Films that contain germanium: ionisation energy, band gap and electron affinity

This section reports calculated ionisation energy, band gap and electron affinity for 9 films that contain germanium. All values come from PBE calculations carried out in CP2K. Prior to these calculations, all structures had been relaxed using PBEsol.

| crystal | crystal structure | film | ionisation energy (eV) | band gap (eV) | electron affinity (eV) |
|---|---|---|---|---|---|
| GeSnO4(100) | Cmmm | 6.5 Å | 8.413 | 1.065 | 7.35 |
| Ge2N2O(010) | Cmc2_1 | 11.6 Å | 6.573 | 1.957 | 4.62 |
| ZnGeAs2(11-20) | R3m | 4.0 Å | 5.375 | 1.041 | 4.33 |
| Si2Ge3C(010) | Cm | 3.6 Å | 5.010 | 0.765 | 4.25 |
| Si2Ge3Sn(010) | Cm | 4.0 Å, H-capped | 4.689 | 2.022 | 2.67 |
| SiGe2C(11-20) | P3m1 | 7.0 Å | 4.631 | 0.269 | 4.36 |
| SiGe4Sn(010) | Imm2 | 8.2 Å, H-capped | 4.361 | 0.814 | 3.55 |
| GeSnTe2(11-20) | R3m | 6.4 Å | 4.307 | 0.356 | 3.95 |
| Hf2NiPtGe2(11-20) | R3m | 4.2 Å | 3.962 | 0.264 | 3.70 |

At 2.022 eV, the band gap of Si2Ge3Sn(010) exceeds that of every other entry, and at 0.264 eV, the band gap of Hf2NiPtGe2(11-20) is below all the rest. Taken as a whole, the table suggests that a higher ionisation energy usually accompanies a larger band gap. One departure from the trend involves Si2Ge3Sn(010) and GeSnO4(100). The band gap is 2.022 eV for Si2Ge3Sn(010) and 1.065 eV for GeSnO4(100), whereas the ionisation energy is 4.689 eV and 8.413 eV respectively, so the ionisation energy of Si2Ge3Sn(010) is lower despite its larger band gap.